For 17 crystals that contain oxygen, we report the band gaps as obtained from calculations with RPBE, run in PySCF 2.15.1. The crystal structures used here had already been relaxed with PBE before these calculations were run. The mean atomic mass listed here follows from the formula and is therefore independent of the calculations.

| crystal | structure | band gap (eV) | mean atomic mass (u) |
|---|---|---|---|
| TiSnPb2O6 | I4mm | 2.10 | 67.70 |
| NiBiO3 | P4mm | 0.00 | 63.13 |
| HfSnO4 | P-4m2 | 1.78 | 60.20 |
| BaRuO3 | cubic perovskite | 0.00 | 57.28 |
| LaYO3 | P3m1 | 4.11 | 55.16 |
| BaZr2SnO6 | Amm2 | 3.26 | 53.45 |
| SnO2 | fluorite | 0.00 | 50.24 |
| HfTiO4 | P-4m2 | 2.31 | 48.39 |
| BaCaRu2O6 | Fm-3m | 0.00 | 47.55 |
| BaTiO3 | cubic perovskite | 1.69 | 46.64 |
| LaLuAl2O6 | R32 | 5.13 | 46.38 |
| Sr2ZrTiO6 | Fm-3m | 2.40 | 41.03 |
| ZrTiGe2O6 | Fm-3m | 1.60 | 38.03 |
| GeO2 | rutile | 1.05 | 34.88 |
| AlGa3O6 | R3 | 3.06 | 33.21 |
| LiNbO2 | P6_3/mmc | 1.66 | 32.96 |
| Ca2ZrTiO6 | Fm-3m | 2.47 | 31.52 |

In this table, the mean atomic mass and the band gap show no clear relation to each other. Although the mean atomic mass of BaTiO3 is close to that of LaLuAl2O6, at 46.64 u compared with 46.38 u, the two crystals have clearly different band gaps, 1.69 eV for BaTiO3 and 5.13 eV for LaLuAl2O6.